Calculated values of minimum direct gap and electron affinity for films that contain silicon

The following table reports calculated minimum direct gap and electron affinity for 11 films that contain silicon, obtained with r2SCAN+rVV10 in VASP. The crystal structures used in these calculations had been relaxed beforehand with r2SCAN.

| crystal | crystal structure | film | minimum direct gap (eV) | electron affinity (eV) |
|---|---|---|---|---|
| Si2GeSnC2(010) | Cm | 6.9 Å | 0.58 | 4.582 |
| SiGe2C(11-20) | P3m1 | 7.1 Å | 0.68 | 4.572 |
| Si5Sn(010) | Imm2 | 17.8 Å, H-capped | 0.69 | 3.696 |
| MgSiAs2(110) | I-42d | 10.5 Å | 1.15 | 4.266 |
| SiGeSn(11-20) | P3m1 | 8.3 Å, H-capped | 1.33 | 3.356 |
| SiGe(110) | zinc blende | 7.9 Å, H-capped | 1.45 | 3.273 |
| SnSiO4(010) | P2_12_12 | 9.8 Å | 2.54 | 4.928 |
| SiSn(11-20) | wurtzite | 4.2 Å, H-capped | 3.25 | 2.646 |
| MgSiO3(11-20) | R3c | 9.7 Å | 4.31 | 2.473 |
| ZrSiO4(110) | I4_1/amd | 9.4 Å | 4.84 | 3.445 |
| SiO2(100) | I4_1/amd | 3.5 Å | 6.02 | 2.594 |

In general, the minimum direct gap decreases as the electron affinity increases, so that a larger electron affinity mostly goes with a smaller minimum direct gap. For SnSiO4(010) and Si5Sn(010) the trend is reversed: SnSiO4(010) has the larger electron affinity of the two (4.928 eV against 3.696 eV), while its minimum direct gap is larger (2.54 eV against 0.69 eV).